**Results for crystals of space group I4mm: formation energy, density and volume per atom**

The table lists formation energy, density and volume per atom for 9 crystals of space group I4mm, calculated with PBEsol in GPAW. Unlike the other columns, the mean atomic mass needs no calculation: the formula fixes it.

| crystal | formation energy (eV/atom) | mean atomic mass (u) | density (g/cm³) | volume per atom (Å³) |
|---|---|---|---|---|
| KNaCoF4 | -2.2331 | 28.1 | 3.31 | 14.103 |
| Rb2SnI5Cl | -1.1553 | 106.6 | 4.38 | 40.418 |
| Cs2SnI5Cl | -1.2164 | 117.2 | 4.66 | 41.710 |
| TiCoRuSi6 | -0.4144 | 41.8 | 4.81 | 14.443 |
| Cs2SnI5Br | -1.1921 | 122.1 | 4.84 | 41.931 |
| Ba4ICl3F4 | -3.2061 | 71.5 | 4.89 | 24.310 |
| BaIn2AgIr | -0.2057 | 133.4 | 9.05 | 24.480 |
| HfNbPb2O6 | -2.2791 | 78.2 | 9.49 | 13.680 |
| MnCoPd | 0.0988 | 73.4 | 9.73 | 12.530 |

The volume per atom is largest for Cs2SnI5Br and smallest for MnCoPd, at 41.931 Å³ and 12.530 Å³. The volume per atom and the mean atomic mass tend to rise together, with some exceptions. KNaCoF4 and MnCoPd run against this: KNaCoF4 has the larger volume per atom (14.103 Å³ against 12.530 Å³), yet its mean atomic mass is lower, 28.1 u against 73.4 u. With almost equal volume per atom, 24.310 Å³ for Ba4ICl3F4 and 24.480 Å³ for BaIn2AgIr, the two still differ clearly in mean atomic mass, at 71.5 u and 133.4 u.